Here you find calculated densities of states near the Fermi level for 9 crystals that contain copper. The method is LDA, and the program is Quantum ESPRESSO 7.5. The crystal structures were relaxed beforehand with another method, r2SCAN. No calculation is needed for the mean atomic mass. The formula gives it.

```
crystal      structure  mean atomic mass (u)  DOS within 0.2 eV of the Fermi level (states/eV per atom)
InCu2N            R-3m                 63.98                                                      0.505
NiCu3Ru           I4mm                 70.08                                                      1.003
SrCu2Sb2        P4/nmm                 91.65                                                      0.308
SrCu2O3           Cmmm                 43.78                                                      0.311
TiCuMo          P4/nmm                 69.12                                                      0.543
Ba2CuO3           Immm                 64.37                                                      0.118
CuGe4Te2Se3       I4mm                 84.62                                                      0.430
Cu7Ag            P-6m2                 69.09                                                      0.320
CuAu3Sn4          P2/m                141.16                                                      0.342
```

The density of states near the Fermi level is highest for NiCu3Ru (1.003 states/eV per atom) and lowest for Ba2CuO3 (0.118 states/eV per atom). We find no clear link between mean atomic mass and density of states near the Fermi level in this data. Similar mean atomic mass does not mean similar density of states near the Fermi level. NiCu3Ru has 70.08 u and Cu7Ag has 69.09 u. But the density of states near the Fermi level is 1.003 states/eV per atom for NiCu3Ru and 0.320 states/eV per atom for Cu7Ag.